Table of electron affinity, band gap and ionisation energy for films that contain lithium

The following table holds calculated electron affinity, band gap and ionisation energy for 10 films that contain lithium. We run all calculations with PBEsol in SIESTA 5.4.2. We take the structures from an earlier relaxation with PBE.

```
crystal,crystal structure,film,electron affinity (eV),band gap (eV),ionisation energy (eV)
Li2ZrO3(010),C2/c,9.1 Å,2.4,3.0,5.42
Li3AgBrCl3(100),I4mm,5.2 Å,3.0,3.4,6.41
Li2TaNbO6(11-20),R-3,7.8 Å,4.2,2.6,6.80
Li2CO3(001),C2/c,11.5 Å,1.1,5.0,6.18
LiP5(100),Pna2_1,5.3 Å,3.8,0.6,4.42
Rb2LiFeF6(11-20),P-3m1,12.1 Å,4.8,0.9,5.74
LiBC(11-20),P6_3/mmc,6.9 Å,3.4,1.0,4.44
LiTaO3(0001),R-3,9.7 Å,2.3,4.5,6.78
KLi2PS4(100),I-42m,13.0 Å,3.2,2.5,5.67
LiAgF2(100),Pmn2_1,9.4 Å,4.8,1.1,5.96
```

On average, the electron affinity comes to 2.5 eV for the 4 crystals that contain oxygen and to 3.8 eV for the rest. Crystals with a larger band gap mostly have a smaller electron affinity. The tendency does not hold for LiAgF2(100) and LiP5(100). With 1.1 eV against 0.6 eV, LiAgF2(100) has the larger band gap, yet its electron affinity (4.8 eV) is larger than that of LiP5(100) (3.8 eV).